## Survey of crystals of two elements: mean nearest-neighbour distance, density and formation energy

For 18 crystals of two elements, the mean nearest-neighbour distance, density and formation energy were calculated with PBE, using VASP. The table collects the results. The mean atomic mass is not a calculated result. It follows directly from the formula.

| crystal | structure | mean nearest-neighbour distance (Å) | density (g/cm³) | formation energy (eV/atom) | mean atomic mass (u) |
|---|---|---|---|---|---|
| Mg2Bi | P6/mmm | 3.11 | 5.41 | 0.051 | 85.86 |
| NbBi | I4_1md | 2.89 | 10.77 | 0.293 | 150.94 |
| InAu2 | P6_3/mmc | 2.83 | 14.29 | -0.097 | 169.59 |
| Pd3Pt2 | C2/m | 2.78 | 15.31 | -0.022 | 141.88 |
| In3Pt2 | P-3m1 | 2.76 | 11.74 | -0.466 | 146.92 |
| PtRh | R-3m | 2.76 | 16.67 | 0.003 | 149.00 |
| ZrAs2 | Pnma | 2.74 | 6.88 | -0.855 | 80.36 |
| Zn3Ag | P-6m2 | 2.74 | 8.05 | -0.028 | 76.00 |
| CaGa4 | C2/m | 2.69 | 5.11 | -0.365 | 63.79 |
| HgS | zinc blende | 2.60 | 7.15 | -0.124 | 116.33 |
| HfFe2 | P6_3/mmc | 2.59 | 11.37 | -0.332 | 96.73 |
| NiCu11 | P-6m2 | 2.55 | 8.81 | 0.018 | 63.14 |
| Ge13Pb3 | P3m1 | 2.55 | 5.97 | 0.162 | 97.86 |
| Fe5Pt | P-3m1 | 2.54 | 10.23 | 0.075 | 79.05 |
| Au2Se3 | Fdd2 | 2.51 | 8.56 | -0.006 | 126.17 |
| Fe3Co | P4/mmm | 2.46 | 8.16 | -0.045 | 56.62 |
| RuP2 | Immm | 2.35 | 6.00 | -0.231 | 54.34 |
| WO3 | P2_1/c | 1.81 | 6.71 | -2.168 | 57.96 |

As a rule, though not without exceptions, a higher mean atomic mass goes with a larger mean nearest-neighbour distance in this table. Compare Au2Se3 with Zn3Ag: a higher mean atomic mass for Au2Se3 (126.17 u against 76.00 u) comes with a smaller mean nearest-neighbour distance (2.51 Å against 2.74 Å). The largest mean nearest-neighbour distance belongs to Mg2Bi (3.11 Å), the smallest mean nearest-neighbour distance to WO3 (1.81 Å).